**Calculated Poisson's ratio and static permittivity of crystals of space group P3m1**

The table lists the Poisson's ratio and static permittivity of 8 crystals of space group P3m1, calculated with r2SCAN in the unnamed code.

```
crystal    Poisson's ratio  static relative permittivity
Si7GeC8             0.1594                          10.0
GeC                 0.1666                          10.6
AlGa2AsP2           0.2404                          11.2
GaAlP2              0.2506                          10.4
InAlN2              0.2974                          10.1
TiSiC2              0.3042                          17.7
HfSiC2              0.3521                          15.1
Rb2KTa3O9           0.3623                          80.5
```

Crystals with a higher Poisson's ratio tend to have a higher static permittivity as well, though not without exception. Compare InAlN2 with GeC: the Poisson's ratio is higher for InAlN2 (0.2974) than for GeC (0.1666), while the static permittivity of InAlN2 (10.1) is lower than that of GeC (10.6). This is an exception to the tendency. With 0.3623, the Poisson's ratio of Rb2KTa3O9 is the highest in the table. The Poisson's ratio of Si7GeC8, 0.1594, is the lowest.